Table of density of states near the Fermi level and formation energy for crystals that contain niobium

Calculations with PBEsol in GPAW 26.7.0 gave the density of states near the Fermi level and formation energy of 11 crystals that contain niobium. These values are collected in the table.

```
crystal            DOS within 0.2 eV of the Fermi level (states/eV per atom)  formation energy (eV/atom)
TaNb4N5 (P-6m2)                                                          0.1                       -1.36
TiNbSn2O6 (I4mm)                                                         0.2                       -2.17
NbWSi2Ge2 (C2/m)                                                         0.3                       -0.36
TaNbC2 (P4/mmm)                                                          0.3                       -0.67
HfNbRuN3 (P3m1)                                                          0.3                       -0.89
Hf2Nb2SiN5 (Immm)                                                        0.4                       -1.18
Nb4BCS2 (P-3m1)                                                          0.4                       -0.97
Nb4VC2N3 (P-6m2)                                                         0.5                       -0.89
Hf2TiNbSi4 (Pmmm)                                                        0.5                       -0.51
NbPt2Te6 (C2/m)                                                          0.6                       -0.31
Nb2Al (P6_3/mmc)                                                         0.7                       -0.18
```

In most pairs of crystals, the one with the higher density of states near the Fermi level also has the higher formation energy. Check Nb4VC2N3 and NbWSi2Ge2 for yourself. Nb4VC2N3 has the higher density of states near the Fermi level (0.5 states/eV per atom, against 0.3 states/eV per atom for NbWSi2Ge2), yet its formation energy (-0.89 eV/atom) is lower than that of NbWSi2Ge2 (-0.36 eV/atom). Another counterexample is Hf2Nb2SiN5 compared with TaNbC2. Hf2Nb2SiN5 has the higher density of states near the Fermi level (0.4 states/eV per atom vs. 0.3 states/eV per atom). Its formation energy is lower (-1.18 eV/atom vs. -0.67 eV/atom). For Nb2Al, the formation energy is -0.18 eV/atom. No other crystal here reaches that. At the other end stands TiNbSn2O6, with -2.17 eV/atom.